For 19 films with (0001) faces, the mean nearest-neighbour distance and surface energy were calculated with MACE-MPA-0, using MACE, and are listed in the table.

```
crystal       crystal structure    film  mean nearest-neighbour distance (Å)  surface energy (J/m²)
Bi(0001)                   R-3m   3.9 Å                                 3.09                    0.2
Na3P(0001)             P6_3/mmc   8.8 Å                                 2.92                    0.3
GeO2(0001)               P3_221   9.5 Å                                 1.76                    0.5
Ce2O3(0001)               P-3m1  17.8 Å                                 2.37                    0.6
Al(0001)               P6_3/mmc   7.0 Å                                 2.84                    0.7
MgO(0001)              P6_3/mmc   8.5 Å                                 2.02                    0.8
Cu3Sn(0001)            P6_3/mmc   4.3 Å                                 2.62                    0.8
Gd2O3(0001)               P-3m1  11.9 Å                                 2.32                    0.8
In3Ni2(0001)              P-3m1   5.3 Å                                 2.74                    0.9
Ga2O3(0001)                R-3c   9.1 Å                                 1.89                    1.0
In2O3(0001)                R-3c   9.8 Å                                 2.10                    1.1
Sn3N4(0001)              P6_3/m   5.2 Å                                 2.04                    1.3
Al2O3(0001)                R-3c   6.6 Å                                 1.79                    1.4
Mn3Ge(0001)            P6_3/mmc   6.2 Å                                 2.55                    1.6
Ge3N4(0001)              P6_3/m   7.7 Å                                 1.81                    1.8
Rh(0001)                    hcp   8.7 Å                                 2.71                    1.8
Co(0001)               P6_3/mmc   6.1 Å                                 2.46                    2.2
Ti(0001)                 P6/mmm  13.0 Å                                 2.70                    2.4
W3Mo(0001)                 R-3m   4.6 Å                                 2.54                    3.7
```

The surface energy does not follow the mean nearest-neighbour distance in any clear way across this set.